**Band gap and surface energy of films with (110) faces**

The table summarizes the band gap and surface energy computed for 6 films with (110) faces, using the r2SCAN method as implemented in GPAW.

```
crystal,crystal structure,film,band gap (eV),surface energy (J/m²)
TiRhAs(110),half-Heusler,6.2 Å,0.0,1.831
LiCdPtSn(110),F-43m,4.6 Å,0.0,0.725
ZrHfSi2(110),P4/mmm,5.3 Å,0.0,1.143
GaAs(110),zinc blende,16.0 Å,1.2,0.720
NbRh(110),P4/mmm,8.0 Å,0.0,2.630
Rb2SiF6(110),Fm-3m,5.9 Å,7.6,0.198
```

The upper end of the surface energy range is occupied by NbRh(110) (2.630 J/m²) and the lower end by Rb2SiF6(110) (0.198 J/m²). In most cases, the band gap is smaller where the surface energy is higher.